Listed here are 6 crystals of space group I-42d that contain phosphorus with their band gap and lattice parameter a. All values were calculated with r2SCAN+D3(BJ)-ATM in the unnamed code.

| crystal | band gap (eV) | a (Å) |
|---|---|---|
| AgPN2 | 2.40 | 4.8548 |
| Ga2AsP | 1.71 | 5.5380 |
| CdSiP2 | 1.58 | 5.6740 |
| MgSiP2 | 1.58 | 5.7065 |
| MgGeP2 | 1.70 | 5.7470 |
| Ga2SbP | 1.27 | 5.7724 |

Where the lattice parameter a is larger, the band gap is in most cases smaller. This does not hold for MgGeP2 and CdSiP2. The lattice parameter a of MgGeP2 is larger (5.7470 Å against 5.6740 Å), while its band gap is larger (1.70 eV against 1.58 eV). At 5.7724 Å, the lattice parameter a of Ga2SbP is the largest in the table, while AgPN2 has the smallest, 4.8548 Å.